The density of states near the Fermi level, density and volume per atom of crystals of two elements

The table below lists the density of states near the Fermi level, density and volume per atom of 8 crystals of two elements, calculated with PBE+SOC in the unnamed code.

\begin{tabular}{lrrrr}
\hline
crystal & structure & DOS within 0.2 eV of the Fermi level (states/eV per atom) & density (g/cm³) & volume per atom (Å³) \\
\hline
ZrSi2 & I4/mmm & 0.801 & 4.94 & 16.5 \\
TaSi2 & I4/mmm & 0.279 & 8.90 & 14.7 \\
HfH2 & I4/mmm & 0.168 & 11.44 & 8.7 \\
LiAu & CsCl type & 0.231 & 11.28 & 15.0 \\
WN & wurtzite & 0.690 & 13.85 & 11.9 \\
BaCu & CsCl type & 0.967 & 5.42 & 30.8 \\
BaCu & P6\_3/mmc & 0.661 & 4.62 & 36.1 \\
BaSr3 & Fm-3m & 1.409 & 2.95 & 56.3 \\
\hline
\end{tabular}

- Of all entries, BaSr3 shows the highest density of states near the Fermi level and HfH2 the lowest, with values of 1.409 states/eV per atom and 0.168 states/eV per atom.
- The table shows a tendency for the volume per atom to be larger in crystals whose density of states near the Fermi level is higher.
- ZrSi2 and BaCu (P6_3/mmc) run against this tendency. ZrSi2 has the higher density of states near the Fermi level of the two (0.801 states/eV per atom and 0.661 states/eV per atom), while its volume per atom is smaller (16.5 Å³ and 36.1 Å³).
- Of the crystals in the table, 3 contain barium. Their mean density of states near the Fermi level is 1.012 states/eV per atom, against 0.434 states/eV per atom for the others.